**Data set of effective hole mass, band gap, effective electron mass and mean nearest-neighbour distance for crystals that contain oxygen**

Here you will find calculated values of the effective hole mass, band gap, effective electron mass and mean nearest-neighbour distance for 7 crystals that contain oxygen. The calculations were done with PBEsol in VASP. Measured band gaps are usually larger than those calculated with PBEsol.

| crystal | structure | hole mass (mₑ) | band gap (eV) | electron mass (mₑ) | mean nearest-neighbour distance (Å) |
|---|---|---|---|---|---|
| Sr2Hf2TeO5 | I422 | 0.346 | 1.67 | 0.728 | 2.33 |
| Zr3SnO8 | R-3 | 3.096 | 3.32 | 0.849 | 2.08 |
| Lu3GaO6 | R-3 | 1.965 | 3.70 | 0.392 | 2.06 |
| LaLuYAlO6 | R3 | 2.682 | 3.97 | 0.538 | 2.05 |
| AlGaBi2O6 | R3 | 1.676 | 2.91 | 0.496 | 1.99 |
| ZrHfGe2O8 | I-4m2 | 2.329 | 4.23 | 0.494 | 1.81 |
| Ba2SrP2O8 | R-3m | 2.119 | 5.49 | 0.849 | 1.78 |

There is a tendency, with some exceptions, for the band gap to be smaller in crystals where the mean nearest-neighbour distance is larger. Not every pair follows the trend. Lu3GaO6, whose mean nearest-neighbour distance is larger than that of AlGaBi2O6 (2.06 Å versus 1.99 Å), has a band gap of 3.70 eV, which is larger than the 2.91 eV found for AlGaBi2O6. The mean nearest-neighbour distance ranges from 1.78 Å for Ba2SrP2O8 to 2.33 Å for Sr2Hf2TeO5.